We report here the density and volume per atom of 8 crystals that contain hydrogen, each calculated with PET-MAD-S 1.6 in UPET.

```json
[
  {"crystal": "Na2H3", "structure": "R-3c", "density (g/cm³)": 1.25, "volume per atom (Å³)": 13.0},
  {"crystal": "AlH3", "structure": "Cmcm", "density (g/cm³)": 1.27, "volume per atom (Å³)": 9.8},
  {"crystal": "CsAlH4", "structure": "I-4m2", "density (g/cm³)": 2.29, "volume per atom (Å³)": 19.8},
  {"crystal": "TiH2", "structure": "fluorite", "density (g/cm³)": 3.82, "volume per atom (Å³)": 7.2},
  {"crystal": "KLaZnH6", "structure": "P3m1", "density (g/cm³)": 4.15, "volume per atom (Å³)": 11.1},
  {"crystal": "ZnHF", "structure": "half-Heusler", "density (g/cm³)": 4.87, "volume per atom (Å³)": 9.7},
  {"crystal": "CaHgH3", "structure": "R3c", "density (g/cm³)": 5.76, "volume per atom (Å³)": 14.0},
  {"crystal": "CdH2", "structure": "fluorite", "density (g/cm³)": 6.11, "volume per atom (Å³)": 10.4}
]
```

The volume per atom ranges from 7.2 Å³ for TiH2 to 19.8 Å³ for CsAlH4. In the present data, density and volume per atom vary largely independently of each other. The density follows from the mean atomic mass and the volume per atom as their quotient. For masses in u and volumes in Å³, the conversion factor to g/cm³ is 1.6605.